For 10 elemental crystals, the bulk modulus and Fermi velocity were calculated with PBEsol in SIESTA, and the table gathers the results.

```json
[
  {"crystal": "La", "structure": "fcc", "bulk modulus (GPa)": 28.67, "mean Fermi velocity (×10⁵ m/s)": 4.768},
  {"crystal": "Au", "structure": "P6_3/mmc", "bulk modulus (GPa)": 172.40, "mean Fermi velocity (×10⁵ m/s)": 13.396},
  {"crystal": "Al", "structure": "hcp", "bulk modulus (GPa)": 77.49, "mean Fermi velocity (×10⁵ m/s)": 15.105},
  {"crystal": "Mg", "structure": "fcc", "bulk modulus (GPa)": 37.72, "mean Fermi velocity (×10⁵ m/s)": 11.562},
  {"crystal": "Sb", "structure": "bcc", "bulk modulus (GPa)": 73.48, "mean Fermi velocity (×10⁵ m/s)": 14.584},
  {"crystal": "Ag", "structure": "P6_3/mmc", "bulk modulus (GPa)": 114.93, "mean Fermi velocity (×10⁵ m/s)": 13.900},
  {"crystal": "W", "structure": "bcc", "bulk modulus (GPa)": 335.48, "mean Fermi velocity (×10⁵ m/s)": 8.281},
  {"crystal": "Bi", "structure": "bcc", "bulk modulus (GPa)": 60.83, "mean Fermi velocity (×10⁵ m/s)": 13.892},
  {"crystal": "Fe", "structure": "hcp", "bulk modulus (GPa)": 336.72, "mean Fermi velocity (×10⁵ m/s)": 3.719},
  {"crystal": "Na", "structure": "hcp", "bulk modulus (GPa)": 9.14, "mean Fermi velocity (×10⁵ m/s)": 11.168}
]
```

Of all the crystals listed, Al has the highest Fermi velocity (15.105 ×10⁵ m/s) and Fe the lowest Fermi velocity (3.719 ×10⁵ m/s). In this table, Fermi velocity and bulk modulus show no clear relation.